Using UPET at the PET-OMat-S level, I obtained the volume per atom and lattice parameter c for 7 crystals of space group P6_222 that contain phosphorus, as tabulated below.

| crystal | volume per atom (Å³) | c (Å) |
|---|---|---|
| LuPO4 | 13.7 | 6.2453 |
| YPO4 | 14.5 | 6.3011 |
| NdPO4 | 15.8 | 6.4003 |
| CePO4 | 16.3 | 6.4858 |
| LaPO4 | 16.5 | 6.5018 |
| YAl2P | 20.5 | 8.5088 |
| LaAl2P | 21.8 | 8.0357 |

I observe a tendency for the lattice parameter c to increase along with the volume per atom, with some exceptions. Compare LaAl2P and YAl2P. The volume per atom of LaAl2P is larger (21.8 Å³ against 20.5 Å³), but its lattice parameter c is smaller (8.0357 Å against 8.5088 Å), contrary to the tendency.